### Crystals that contain calcium: Poisson's ratio, minimum optical phonon frequency, maximum zone-centre phonon frequency without LO shift and mean nearest-neighbour distance

In this exercise we look at 11 crystals that contain calcium. For each one, the Poisson's ratio, minimum optical phonon frequency, maximum zone-centre phonon frequency without LO shift and mean nearest-neighbour distance were calculated with PET-MAD-S 1.6, using UPET.

| crystal | structure | Poisson's ratio | min. optical phonon at Γ (cm⁻¹) | max. phonon at Γ, no LO shift (cm⁻¹) | mean nearest-neighbour distance (Å) |
|---|---|---|---|---|---|
| CaAl2 | P6/mmm | 0.1757 | 139 | 347.58 | 2.86 |
| SrCaAsBr | P4/mmm | 0.1978 | 77 | 182.31 | 3.05 |
| Ca3PI3 | Pm-3m | 0.2265 | 29 | 192.56 | 3.09 |
| CaLiMg2 | P4/mmm | 0.2350 | 143 | 306.96 | 3.13 |
| Ca3Ag3AsP2 | P-6 | 0.2460 | 71 | 250.54 | 2.78 |
| CaLa2Se4 | I-42d | 0.2717 | 68 | 187.16 | 2.99 |
| Ca2ZnBi2 | Ibam | 0.2725 | 51 | 194.12 | 2.93 |
| Ca3PbF8 | P4/mmm | 0.3020 | 64 | 424.20 | 2.39 |
| CaTiMoO6 | P312 | 0.3036 | −161 | 762.46 | 1.97 |
| CaMoGeO6 | P312 | 0.3116 | −27 | 758.75 | 1.95 |
| SrCa3Zn2P4 | Amm2 | 0.3244 | 65 | 427.82 | 2.47 |

Of all the crystals listed, SrCa3Zn2P4 has the highest Poisson's ratio, 0.3244, while CaAl2 has the lowest, 0.1757. In most rows, the Poisson's ratio is lower when the mean nearest-neighbour distance is larger. This is a tendency rather than a strict rule. An exception appears with CaLiMg2 and CaAl2. Although CaLiMg2 has the larger mean nearest-neighbour distance (3.13 Å against 2.86 Å), its Poisson's ratio of 0.2350 is higher than the 0.1757 of CaAl2. Look at the signs in the phonon table. Any negative entry is how an imaginary frequency is written, and an imaginary frequency tells us the structure is not stable in this form.